Point defects in crystals that contain aluminium, defect formation energy, maximum shift of a host atom, maximum atomic spin moment and outward shift of the neighbours from calculation

Table contents: defect formation energy, maximum shift of a host atom, maximum atomic spin moment and outward shift of the neighbours of 8 point defects in crystals that contain aluminium, from PBEsol calculations performed with VASP 6.6.1.

```
crystal    crystal structure                                                                               defect  defect formation energy (eV)  max. shift of a host atom (Å)  max. spin moment of an atom (μB)  mean outward shift of neighbours (Å)
AlInO3                   R3c                                                         Al vacancy, cell of 39 atoms                        12.434                           0.30                              0.30                                  0.17
MgAlInO4                 R3m                                                         Mg vacancy, cell of 27 atoms                         9.125                           0.13                              0.33                                  0.12
AlGa2P3                 P3m1                                     Ga-on-P antisite (site 1 of 6), cell of 36 atoms                         2.528                           0.13                              0.00                                  0.07
AlCuCl4                P-42c                                                         Cu vacancy, cell of 23 atoms                         0.536                           0.10                              0.24                                  0.06
Al4C3                   R-3m  C vacancy (6-fold site), +1.5% biaxial strain in the (0001) plane, cell of 48 atoms                         2.448                           0.10                              0.04                                  0.05
Al2CoRh               P4/mmm                                                  Al-on-Rh antisite, cell of 32 atoms                         2.492                           0.07                              0.37                                  0.02
Al2GaInP4                R3m                                           Al vacancy (site 2 of 2), cell of 31 atoms                         4.722                           0.13                              0.19                                 -0.04
AlGa2As3                Imm2                                                         Al vacancy, cell of 29 atoms                         3.528                           0.31                              0.11                                 -0.26
```

A larger maximum shift of a host atom is mostly accompanied by a higher defect formation energy. For the Al vacancy in AlGa2As3 and the Mg vacancy in MgAlInO4 the trend does not hold: the Al vacancy in AlGa2As3 has the larger maximum shift of a host atom (0.31 Å, 0.13 Å for the Mg vacancy in MgAlInO4), and its defect formation energy of 3.528 eV is lower than the 9.125 eV of the Mg vacancy in MgAlInO4. The maximum shift of a host atom of the Al vacancy in AlGa2As3, 0.31 Å, is the maximum of the set. The minimum, 0.07 Å, belongs to the Al-on-Rh antisite in Al2CoRh. Only neutral defects are considered. Atoms added or removed are taken from or returned to the pure elements.